**Tabulated elastic constant C44, lattice parameter c and Poisson's ratio for crystals with the wurtzite structure**

Calculated values of the elastic constant C44, lattice parameter c and Poisson's ratio are given below for 15 crystals with the wurtzite structure. They were obtained with PET-OMAD-S, using UPET.

```
crystal  C44 (GPa)   c (Å)  Poisson's ratio
SiC         155.57  5.0499            0.161
BP          117.56  5.2794            0.170
AlN         104.13  4.9854            0.248
BeS          53.34  5.6312            0.219
BeTe         34.65  6.5314            0.222
AlP          33.35  6.3415            0.290
GaAs         30.45  6.5859            0.262
ZnS          29.50  6.2086            0.299
SiSn         26.56  6.9612            0.284
ZnSe         24.68  6.5378            0.303
LiF          23.53  4.7914            0.330
AlSb         23.04  7.1395            0.281
MgSe         10.34  6.7790            0.393
HgTe          8.92  7.5629            0.379
LiBr          5.57  6.6096            0.378
```

In general, a higher Poisson's ratio is accompanied by a lower elastic constant C44, although the relation is not strict. The tendency does not hold for ZnS and AlSb. Here ZnS has the higher Poisson's ratio (0.299, against 0.281 for AlSb), but its elastic constant C44, 29.50 GPa, is higher than the 23.04 GPa found for AlSb. At one end of the range lies SiC, with an elastic constant C44 of 155.57 GPa, and at the other end lies LiBr, with an elastic constant C44 of 5.57 GPa.